**Films that contain silicon: maximum atomic spin moment and mean nearest-neighbour distance**

Here we compare maximum atomic spin moment and mean nearest-neighbour distance for 6 films that contain silicon. The values come from calculations with PBEsol, run in the unnamed code.

```
crystal           crystal structure                     film  max. spin moment of an atom (μB)  mean nearest-neighbour distance (Å)
LiLaFe2Si2(100)                   –   8 Å, Li at the surface                              1.59                                2.358
Al2Co3Si(001)                     –  12 Å, Si at the surface                              0.46                                2.396
Hf2VSi3C6(11-20)                  –   10 Å, V at the surface                              0.53                                1.912
YMnSi(100)                   P4/nmm                    7.8 Å                              2.10                                2.480
MnSi(001)                     P2_13                   11.2 Å                              2.55                                2.299
Fe2Si(11-20)                  P-3m1                    3.9 Å                              2.04                                2.391
```

Compare mean nearest-neighbour distance with maximum atomic spin moment. No clear pattern emerges in this table. By mean nearest-neighbour distance, Al2Co3Si(001) and Fe2Si(11-20) are almost equal (2.396 Å and 2.391 Å). By maximum atomic spin moment, they are not: 0.46 μB against 2.04 μB.